Calculated formation energy and band gap of crystals of space group R3m

I calculated the formation energy and band gap of 6 crystals of space group R3m with LDA, using Quantum ESPRESSO, and collected the results in the table below. The mean atomic mass follows from the chemical formula alone, so it is not a computed result.

| crystal | formation energy (eV/atom) | mean atomic mass (u) | band gap (eV) |
|---|---|---|---|
| SiSnC3 | 0.78 | 36.6 | 0.34 |
| Al2In2As3N | -0.20 | 65.3 | 0.00 |
| Zn3CdSe3S | -0.66 | 72.2 | 1.06 |
| MgCdSe2 | -0.88 | 73.7 | 1.20 |
| ZnCdSe2 | -0.57 | 83.9 | 0.55 |
| Ge9Pb | 0.09 | 86.1 | 0.00 |

Averaged over the 3 crystals that contain selenium, the band gap is 0.94 eV. For the rest it is 0.11 eV. I see a tendency for crystals with a larger band gap to have a lower formation energy, with some exceptions. Compare SiSnC3 with Al2In2As3N. With 0.34 eV against 0.00 eV, SiSnC3 has a larger band gap, yet its formation energy of 0.78 eV/atom is higher than the -0.20 eV/atom of Al2In2As3N.